# Results for films with (010) faces: ionisation energy, mean nearest-neighbour distance, surface energy and electron affinity

For 11 films with (010) faces, the ionisation energy, mean nearest-neighbour distance, surface energy and electron affinity were computed at the PBEsol level in GPAW and are listed here.

```
crystal           crystal structure    film  ionisation energy (eV)  mean nearest-neighbour distance (Å)  surface energy (J/m²)  electron affinity (eV)
ZrHfO4(010)                      Pc  10.1 Å                    7.09                               2.0518                   1.89                   3.671
ZnCd3Te4(010)                    Cm   6.8 Å                    5.46                               2.6800                   0.26                   3.544
Cd3Te2Se(010)                  Imm2  13.5 Å                    5.33                               2.6735                   0.27                   4.235
ZnInAgTe3(010)                   Cm   6.7 Å                    5.06                               2.6404                   0.32                   4.239
CdPbO2(010)                  P2_1/m   6.0 Å                    5.01                               2.0719                   0.44                   3.066
Cu2SnS3(010)                     Cc  17.1 Å                    4.97                               2.2872                   0.51                   4.914
Ge2TeS(010)                      Cm   6.0 Å                    4.81                               2.4847                   0.43                   4.230
Ga4InSb2As3(010)                 Cm   8.4 Å                    4.80                               2.5088                   0.57                   3.989
In3SbAsP(010)                  Imm2   6.5 Å                    4.71                               2.6222                   0.57                   4.600
GeSnTe2(010)                     Cm   6.5 Å                    4.52                               2.7525                   0.43                   4.256
ZrO2(010)                    P2_1/c   7.8 Å                    3.65                               2.0096                   2.46                   1.512
```

The surface energy was highest for ZrO2(010) (2.46 J/m²) and lowest for ZnCd3Te4(010) (0.26 J/m²). There was a general trend in the table for the surface energy to be lower when the mean nearest-neighbour distance was larger.

The trend did not hold for Ga4InSb2As3(010) and CdPbO2(010): Ga4InSb2As3(010) had the larger mean nearest-neighbour distance (2.5088 Å, against 2.0719 Å for CdPbO2(010)), but its surface energy, 0.57 J/m², was higher than that of CdPbO2(010), 0.44 J/m². The 3 crystals that contain oxygen had a mean surface energy of 1.60 J/m², the others one of 0.42 J/m². ZrHfO4(010) and CdPbO2(010) had nearly the same mean nearest-neighbour distance (2.0518 Å and 2.0719 Å) but clearly different surface energies (1.89 J/m² and 0.44 J/m²).